We calculated the density of states near the Fermi level and defect formation energy of 16 point defects in crystals that contain tantalum with PBEsol, using GPAW. The results are collected in the table.

| crystal | crystal structure | defect | DOS within 0.4 eV of the Fermi level (states/eV per atom) | defect formation energy (eV) |
|---|---|---|---|---|
| Ta2AsP | Imm2 | P-on-As antisite, cell of 36 atoms | 0.2 | -0.8 |
| TaNbC2 | P4/mmm | Ta-on-Nb antisite, cell of 32 atoms | 0.3 | -0.1 |
| TaAl10Cu | R-3 | Al vacancy (next to 10 Al, 1 Cu and 1 Ta), cell of 35 atoms | 0.4 | 0.6 |
| TaMoCN | P-6m2 | Mo-on-Ta antisite (next to 6 N), cell of 32 atoms | 0.4 | 0.8 |
| HfTaSi2 | R-3m | Ta vacancy, cell of 27 atoms | 0.5 | 1.9 |
| TiTaSi4 | Amm2 | Ti vacancy, cell of 29 atoms | 0.3 | 1.9 |
| Ta2Be | I4/mcm | Be vacancy, cell of 23 atoms | 0.8 | 2.0 |
| TaP4 | C2/c | P vacancy (next to 2 P and 2 Ta), cell of 29 atoms | 0.4 | 2.6 |
| TaNbN | P3m1 | Ta vacancy, cell of 26 atoms | 0.5 | 2.8 |
| Ta3SnS6 | P6_3/mcm | Sn-on-S antisite, cell of 40 atoms | 0.3 | 3.4 |
| TaSi2 | P6_422 | Ta vacancy, cell of 26 atoms | 0.3 | 3.6 |
| TaSiC2 | P6_3mc | Ta vacancy, cell of 31 atoms | 0.3 | 3.8 |
| Ta2Nb3N5 | P-6m2 | Nb vacancy (site 2 of 2), cell of 39 atoms | 0.2 | 4.1 |
| TaC | P6_3mc | Ta vacancy (site 1 of 3), cell of 35 atoms | 0.4 | 4.5 |
| TaN | P-62m | Ta vacancy (3-fold site), cell of 35 atoms | 0.2 | 4.6 |
| Ta2V3Mn | R-3m | Ta vacancy, cell of 23 atoms | 0.9 | 6.0 |

For this set of crystals, the defect formation energy and the density of states near the Fermi level appear to vary independently of each other. The highest defect formation energy in the table belongs to the Ta vacancy in Ta2V3Mn, at 6.0 eV. The lowest belongs to the P-on-As antisite in Ta2AsP, at -0.8 eV. The defect energies refer to neutral defects, with atoms exchanged with the pure elements.